# Calculated density of states near the Fermi level and Fermi velocity of crystals of two elements

The table collects calculated density of states near the Fermi level and Fermi velocity for 6 crystals of two elements. The method was SCAN, and the program GPAW 26.7.0. Before these calculations, the structures were relaxed with PBEsol. The mean atomic mass is not a result of the calculations. It follows directly from the chemical formula.

| crystal | structure | mean atomic mass (u) | DOS within 0.2 eV of the Fermi level (states/eV per atom) | mean Fermi velocity (×10⁵ m/s) |
|---|---|---|---|---|
| TiSb | NiAs type | 84.81 | 0.8 | 2.74 |
| VPt2 | Immm | 147.03 | 0.6 | 5.06 |
| AgAs | NiAs type | 91.40 | 0.4 | 7.50 |
| AlAs | rock salt | 50.95 | 0.4 | 7.64 |
| Ga2Pt | antifluorite | 111.51 | 0.4 | 11.27 |
| InAg | P3m1 | 111.34 | 0.3 | 10.60 |

- The highest Fermi velocity in the table belongs to Ga2Pt, at 11.27 ×10⁵ m/s, and the lowest to TiSb, at 2.74 ×10⁵ m/s.
- As a rule, though not always, the crystals whose Fermi velocity is higher are those whose density of states near the Fermi level is lower.
- The tendency has exceptions. One is Ga2Pt, which has a higher Fermi velocity than InAg (11.27 ×10⁵ m/s against 10.60 ×10⁵ m/s) but a density of states near the Fermi level of 0.4 states/eV per atom, higher than the 0.3 states/eV per atom of InAg.